Elastic constant C13, Young's modulus and transverse speed of sound of crystals that contain nitrogen

This entry records elastic constant C13, Young's modulus and transverse speed of sound for 10 crystals that contain nitrogen. None of the values are measured: each comes from a PBEsol calculation in VASP 6.6.1.

| crystal | structure | C13 (GPa) | Young's modulus (GPa) | transverse speed of sound (km/s) |
|---|---|---|---|---|
| Zr2SiN3 | P-3m1 | 182 | 327.1 | 4.37 |
| Ga3As2N | I-4m2 | 66 | 122.4 | 2.92 |
| Sc4AlN5 | I4/m | 118 | 392.4 | 6.14 |
| Ga3P2N | P3m1 | 53 | 133.7 | 3.37 |
| Al4As2PN | R3m | 52 | 83.0 | 3.05 |
| MgSnN2 | I-42d | 112 | 154.1 | 3.41 |
| Zr3Si3N8 | R-3m | 148 | 222.0 | 4.01 |
| Zr2TaNbN4 | P-6m2 | 168 | 436.3 | 4.24 |
| Li5TiAs2N | P4/mmm | 22 | 124.2 | 3.93 |
| ZrTiN2 | R-3m | 192 | 423.5 | 5.09 |

Young's modulus runs from 83.0 GPa for Al4As2PN up to 436.3 GPa for Zr2TaNbN4. There is a general tendency in the table for a higher transverse speed of sound to go with a higher Young's modulus, although it does not hold for every pair. Sc4AlN5 goes against this: its transverse speed of sound is higher than that of Zr2TaNbN4 (6.14 km/s against 4.24 km/s), yet its Young's modulus is lower (392.4 GPa against 436.3 GPa). Of the crystals listed, 3 contain arsenic. Their mean Young's modulus is 109.9 GPa, whilst the others come to 298.4 GPa.